For 13 crystals that contain iron, the density and mean nearest-neighbour distance given here were calculated with PET-OMat-S, using UPET. The column for mean atomic mass needs no calculation, since it follows from the chemical formula.

<table>
<tr><th>crystal</th><th>density (g/cm³)</th><th>mean atomic mass (u)</th><th>mean nearest-neighbour distance (Å)</th></tr>
<tr><td>BaFe4Sb12 (Im-3)</td><td>7.686</td><td>107.2</td><td>2.6264</td></tr>
<tr><td>VFeCoSi (F-43m)</td><td>7.126</td><td>48.5</td><td>2.4478</td></tr>
<tr><td>Fe5Co3Ni2 (P4/mmm)</td><td>8.324</td><td>57.3</td><td>2.4601</td></tr>
<tr><td>ZrHfFe4 (F-43m)</td><td>9.587</td><td>82.2</td><td>2.6107</td></tr>
<tr><td>Zn2Fe3Ni5 (P4/mmm)</td><td>8.504</td><td>59.2</td><td>2.5063</td></tr>
<tr><td>LaTiFe4Si4 (C2/m)</td><td>5.952</td><td>52.2</td><td>2.3747</td></tr>
<tr><td>Fe4Co3 (R-3m)</td><td>8.323</td><td>57.2</td><td>2.4976</td></tr>
<tr><td>MnFePt2 (P4/mmm)</td><td>16.086</td><td>125.2</td><td>2.6308</td></tr>
<tr><td>MnFe3CoNi3 (P-4m2)</td><td>8.488</td><td>57.2</td><td>2.4871</td></tr>
<tr><td>YFe2B2 (I4/mmm)</td><td>6.018</td><td>44.4</td><td>2.1871</td></tr>
<tr><td>FeCoB2 (Pmc2_1)</td><td>7.222</td><td>34.1</td><td>1.9641</td></tr>
<tr><td>MnFe2Pd7Pt2 (Pmm2)</td><td>12.142</td><td>108.5</td><td>2.7387</td></tr>
<tr><td>TaFeN2 (P-6m2)</td><td>10.718</td><td>66.2</td><td>2.1689</td></tr>
</table>

- Where the mean nearest-neighbour distance is larger, the mean atomic mass is mostly higher as well.
- Fe4Co3 goes against this trend. Its mean nearest-neighbour distance is larger than that of TaFeN2, 2.4976 Å against 2.1689 Å. Yet its mean atomic mass is lower, 57.2 u against 66.2 u.
- Although their mean nearest-neighbour distances are close (2.6107 Å for ZrHfFe4, 2.6308 Å for MnFePt2), the mean atomic masses of ZrHfFe4 and MnFePt2 differ clearly: 82.2 u against 125.2 u.
- At 2.7387 Å, the mean nearest-neighbour distance of MnFe2Pd7Pt2 is the largest listed here. The smallest value, 1.9641 Å, is that of FeCoB2.